Minimum direct gap and effective electron mass of crystals of space group P2_1/c that contain oxygen

For 11 crystals of space group P2_1/c that contain oxygen I computed the minimum direct gap and effective electron mass using PBE as implemented in VASP 6.6.1. The values are collected below. The mean atomic mass is determined by the formula and is not a computed result.

| crystal | mean atomic mass (u) | minimum direct gap (eV) | electron mass (mₑ) |
|---|---|---|---|
| Ca3WO6 | 40.01 | 3.37 | 1.15 |
| Y2ZrHgO6 | 56.56 | 2.44 | 1.10 |
| Sr2Bi2O5 | 74.80 | 2.24 | 1.05 |
| Ca2Bi2O5 | 64.23 | 2.07 | 0.88 |
| Ba2Bi2O5 | 85.85 | 2.13 | 0.67 |
| La2ScInO6 | 53.36 | 3.51 | 0.59 |
| Ba2Sb2O5 | 66.46 | 1.83 | 0.57 |
| YScAl2O6 | 28.38 | 3.31 | 0.51 |
| CsHSO4 | 32.85 | 5.40 | 0.51 |
| LiYO2 | 31.96 | 4.20 | 0.48 |
| MgSiO3 | 20.08 | 4.64 | 0.42 |

On the whole, the mean atomic mass is lower where the minimum direct gap is larger. An exception I find is Sr2Bi2O5, whose minimum direct gap (2.24 eV) is larger than that of Ca2Bi2O5 (2.07 eV) while its mean atomic mass (74.80 u) is higher than that of Ca2Bi2O5 (64.23 u). A further exception appears when I compare Ba2Bi2O5 with Ba2Sb2O5. Ba2Bi2O5 has the larger minimum direct gap of the two, 2.13 eV against 1.83 eV, yet the mean atomic mass of Ba2Bi2O5 is higher, with 85.85 u against 66.46 u for Ba2Sb2O5.

These results say nothing about whether each crystal can actually be made, and some exist only on paper.